The band gap, elastic constant C13 and elastic constant C33 of crystals of three elements from calculation

For 6 crystals of three elements I computed the band gap, elastic constant C13 and elastic constant C33 with PBE. The calculations were carried out in VASP, and the table summarizes the results.

```
crystal          band gap (eV)  C13 (GPa)  C33 (GPa)
Ta2SeC (P-6m2)             0.0     123.28        472
Hf3BC2 (I4/mmm)            0.0      92.65        467
AlCoCu (P3m1)              0.0      76.18        256
Si4GeSn (P3m1)             0.2      30.31        155
ZnAl2Se4 (I-4)             2.1      29.39         61
Sc2CdS4 (I-4)              2.4      20.06         34
```

On the whole, the elastic constant C13 falls as the band gap rises: where the band gap is larger, the elastic constant C13 is mostly lower.